Point defects in crystals that contain aluminium: gap between filled and empty levels and maximum atomic spin moment

For 8 point defects in crystals that contain aluminium we ran WC calculations in GPAW. The table shows the resulting gap between filled and empty levels and maximum atomic spin moment. The crystal structures had been relaxed with r2SCAN before these calculations.

| crystal | crystal structure | defect | gap between filled and empty levels (eV) | max. spin moment of an atom (μB) |
|---|---|---|---|---|
| AlP | zinc blende | V-doped, cell of 54 atoms | 0.475 | 1.700 |
| Al2O3 | R-3c | Te-doped, cell of 40 atoms | 0.516 | 0.368 |
| Al3Ga2InN6 | Cm | Al vacancy (site 3 of 3), cell of 35 atoms | 0.079 | 0.254 |
| Al5GaN6 | P31m | Si-doped, cell of 36 atoms | 0.000 | 0.209 |
| Al2Ga2InN5 | R3m | N vacancy (next to 3 Ga and 1 In), cell of 29 atoms | 0.000 | 0.073 |
| Al3GaAs2P2 | Pm | As vacancy (next to 4 Al), cell of 31 atoms | 0.000 | 0.051 |
| Al4In2P5N | Cm | P-on-Al antisite (site 3 of 4), cell of 24 atoms | 0.000 | 0.000 |
| Al4Sb2AsP | R3m | Al-on-Sb antisite (site 2 of 2), cell of 32 atoms | 0.000 | 0.000 |

If you compare pairs of crystals, the one with the larger gap between filled and empty levels mostly also has the larger maximum atomic spin moment. The tendency does not hold for Te-doped Al2O3 and V-doped AlP. The gap between filled and empty levels of Te-doped Al2O3 is 0.516 eV and that of V-doped AlP is 0.475 eV, but the maximum atomic spin moment of Te-doped Al2O3 (0.368 μB) is smaller than that of V-doped AlP (1.700 μB).